The table below lists the minimum direct gaps of 9 crystals of space group R32 that contain oxygen, calculated with LDA in GPAW. Structural relaxation preceded these calculations and was performed with PBE. The mean atomic mass in the table is not a calculated result but follows directly from the chemical formula.

| crystal | mean atomic mass (u) | minimum direct gap (eV) |
|---|---|---|
| BaSc2HfO6 | 50.2 | 2.7 |
| LaAl2BiO6 | 49.8 | 2.7 |
| ZrAl2PbO6 | 44.8 | 2.8 |
| LaSc2BO6 | 33.6 | 3.5 |
| CaZrAl2O6 | 28.1 | 3.6 |
| LaLuAl2O6 | 46.4 | 4.9 |
| RbBe2BO3F2 | 22.3 | 5.6 |
| CsBe2BO3F2 | 27.5 | 5.7 |
| KBe2BO3F2 | 17.1 | 5.7 |

A crystal with a larger minimum direct gap usually has a lower mean atomic mass, with some exceptions. The comparison of LaLuAl2O6 with LaSc2BO6 departs from the trend: the minimum direct gap is 4.9 eV for LaLuAl2O6 and 3.5 eV for LaSc2BO6, but the mean atomic mass is 46.4 u and 33.6 u, so LaLuAl2O6 has the higher value. Along KBe2BO3F2 5.7 eV, RbBe2BO3F2 5.6 eV, CsBe2BO3F2 5.7 eV, where only one element changes down its group, the minimum direct gap follows no single direction.